For 6 sheets that contain sulfur, the table gives the electron affinity, minimum direct gap and ionisation energy as calculated with rSCAN in VASP 6.6.1. All structures here are relaxed beforehand with r2SCAN+D3(BJ).

```
crystal,form,electron affinity (eV),minimum direct gap (eV),ionisation energy (eV)
SnS2,single layer,5.194,2.22,7.15
Hf2SnS6,single layer,5.517,2.00,6.96
Hf2TiS6,2 layers,5.710,0.84,6.54
HfSeS,2 layers,5.075,1.17,6.20
Hf3Se5S,2 layers,5.051,1.67,6.04
W2SeS3,2 layers,3.738,1.82,5.12
```

Hf2TiS6 has the largest electron affinity in the table, 5.710 eV, and W2SeS3 has the smallest electron affinity, 3.738 eV. Crystals with a higher ionisation energy mostly have a larger electron affinity as well. SnS2 and Hf2TiS6 break the tendency. The ionisation energy is higher for SnS2 (7.15 eV, against 6.54 eV), while the electron affinity is smaller for SnS2 (5.194 eV, against 5.710 eV). If we take the 3 crystals that contain selenium, their electron affinity averages 4.621 eV. The rest average 5.474 eV.